# Debye temperature and mean nearest-neighbour distance of crystals of space group Cm

The table below lists the Debye temperature and mean nearest-neighbour distance of 17 crystals of space group Cm, as calculated with SevenNet-0 in SevenNet.

| crystal | elastic Debye temperature (K) | mean nearest-neighbour distance (Å) |
|---|---|---|
| NbSiC2 | 377.4 | 1.94 |
| Al4GaB3Sb8 | 215.2 | 2.43 |
| GaIn5As5P | 214.8 | 2.56 |
| MgCd4HgSeS5 | 192.3 | 2.55 |
| ScTa2GaO8 | 350.6 | 1.91 |
| Si7Ge4Pb | 281.2 | 2.42 |
| MgZnCd4O6 | 278.8 | 2.07 |
| Na3Y3Se5S | 248.5 | 2.87 |
| MgZn2Cd2O5 | 330.3 | 2.04 |
| Mg2Zn3CdO6 | 394.2 | 2.01 |
| Si2GeO6 | 799.9 | 1.82 |
| SiGe8Sn | 187.8 | 2.49 |
| NaYSeS | 277.0 | 2.83 |
| Al4As3P | 389.5 | 2.43 |
| Zn3Ga2GeO8 | 434.9 | 1.95 |
| MoAsP | 315.9 | 2.44 |
| ZnCd2HgS4 | 208.8 | 2.46 |

The mean nearest-neighbour distance ranges from 1.82 Å for Si2GeO6 to 2.87 Å for Na3Y3Se5S. For most pairs of crystals in the table, the one with the higher Debye temperature has the smaller mean nearest-neighbour distance. An exception is Na3Y3Se5S compared with SiGe8Sn: its Debye temperature is higher, 248.5 K against 187.8 K, yet its mean nearest-neighbour distance, 2.87 Å, is larger than the 2.49 Å of SiGe8Sn. NaYSeS is a further exception when compared with ZnCd2HgS4. Its Debye temperature is higher (277.0 K, compared with 208.8 K for ZnCd2HgS4), whereas its mean nearest-neighbour distance is larger (2.83 Å, compared with 2.46 Å). MgZnCd4O6 and NaYSeS have nearly the same Debye temperature, 278.8 K and 277.0 K, yet differ clearly in mean nearest-neighbour distance, with 2.07 Å against 2.83 Å.

Calculations of this kind do not establish whether all of these crystals can be made, and some of them exist only on paper.